Overview of crystals that contain sulfur with calculated band gap, mean nearest-neighbour distance and formation energy

We calculate the band gap, mean nearest-neighbour distance and formation energy of 11 crystals that contain sulfur with PBE, using Quantum ESPRESSO 7.5, and collect the values in the table below. The formula alone fixes the mean atomic mass, so this column is not a calculated result.

| crystal | structure | band gap (eV) | mean nearest-neighbour distance (Å) | mean atomic mass (u) | formation energy (eV/atom) |
|---|---|---|---|---|---|
| Pb4Se3S | Pm-3m | 0.33 | 3.0838 | 137 | −0.551 |
| Sn3PbS4 | R-3m | 0.00 | 2.9343 | 86 | −0.451 |
| Hg2TeS | R-3m | 0.00 | 2.8874 | 140 | 0.044 |
| Sn4SeS7 | R3m | 0.92 | 2.6146 | 65 | −0.358 |
| Ba2ScTaS6 | R-3 | 0.78 | 2.5979 | 69 | −1.713 |
| Hf4SeS7 | R3m | 0.58 | 2.5686 | 85 | −1.541 |
| Zn2Hg2SeS3 | P3m1 | 0.15 | 2.4688 | 88 | −0.417 |
| Co2SeS | P-6m2 | 0.00 | 2.3698 | 57 | −0.158 |
| ZnS | R3m | 2.03 | 2.3602 | 49 | −0.830 |
| WS3 | P4/nmm | 0.00 | 2.2270 | 70 | −0.107 |
| Pd4S5F3 | Imm2 | 0.00 | 2.2257 | 54 | −0.322 |

Where the band gap is larger, the formation energy is mostly lower. Sn4SeS7 departs from this tendency: its band gap is larger than that of Pb4Se3S (0.92 eV against 0.33 eV), yet its formation energy is higher (−0.358 eV/atom against −0.551 eV/atom).